This table gives calculated values of the density, mean nearest-neighbour distance and density of states near the Fermi level for 9 crystals of space group Pmmm, obtained with PBE in VASP 6.6.1.

```
crystal      density (g/cm³)  mean nearest-neighbour distance (Å)  DOS within 0.2 eV of the Fermi level (states/eV per atom)
Pd5Pt                  13.13                                2.784                                                      2.087
Fe2Co3Pd3               9.73                                2.579                                                      0.876
Ti2NbRu4W              10.75                                2.660                                                      0.871
Ga2Co3Ag3               9.12                                2.596                                                      0.821
Fe3Ni4Hg               10.03                                2.509                                                      0.814
Al3Co2CuW2              9.72                                2.573                                                      0.780
ZrTi3Si2Ge2             5.55                                2.654                                                      0.588
MgZnCu2O4               5.99                                2.119                                                      0.368
NaAg3H4                 6.44                                2.108                                                      0.074
```

No crystal in the table exceeds the density of states near the Fermi level of Pd5Pt, which is 2.087 states/eV per atom, and none falls below that of NaAg3H4, which is 0.074 states/eV per atom. There is a general tendency for the density of states near the Fermi level to be higher where the density is higher. NaAg3H4 and ZrTi3Si2Ge2 run against this tendency. Although the density of NaAg3H4 is higher, 6.44 g/cm³ as against 5.55 g/cm³, its density of states near the Fermi level (0.074 states/eV per atom) is lower than that of ZrTi3Si2Ge2 (0.588 states/eV per atom).